For 10 films that contain niobium, the ionisation energy and electron affinity listed here were obtained from calculations with PBEsol, carried out in SIESTA 5.4.2. The crystal structures had previously been relaxed with PBE, and these calculations were made on the relaxed structures.

| crystal | crystal structure | film | ionisation energy (eV) | electron affinity (eV) |
|---|---|---|---|---|
| Nb2AsP(010) | Pc | 14.5 Å | 4.04 | 3.97 |
| NbGaC2(10-10) | P6_3mc | 11.9 Å | 3.41 | 3.12 |
| NbBO4(110) | I4_1/amd | 6.7 Å | 7.72 | 5.11 |
| TaNbAsP(010) | Imm2 | 3.4 Å | 4.86 | 4.73 |
| NbVO4(100) | Imm2 | 4.0 Å | 4.14 | 4.05 |
| Li2TaNbO6(11-20) | R-3 | 7.8 Å | 6.80 | 4.20 |
| TaNbO5(100) | Pmn2_1 | 3.9 Å | 6.59 | 3.96 |
| Sc2TaNbO8(010) | Cmmm | 10.4 Å | 6.98 | 5.14 |
| MgNb2O6(100) | P-42_1m | 9.5 Å | 7.52 | 4.55 |
| LuNbO4(001) | P2_1 | 16.0 Å | 3.73 | 0.99 |

A tendency is apparent: the ionisation energy is mostly higher in those crystals where the electron affinity is larger. Compare TaNbAsP(010) and Li2TaNbO6(11-20): the electron affinity is larger for TaNbAsP(010) (4.73 eV against 4.20 eV), whereas the ionisation energy of TaNbAsP(010) is lower (4.86 eV against 6.80 eV). This does not follow the tendency. With respect to electron affinity, Nb2AsP(010) and TaNbO5(100) are almost alike, at 3.97 eV and 3.96 eV. With respect to ionisation energy, they are not: 4.04 eV against 6.59 eV.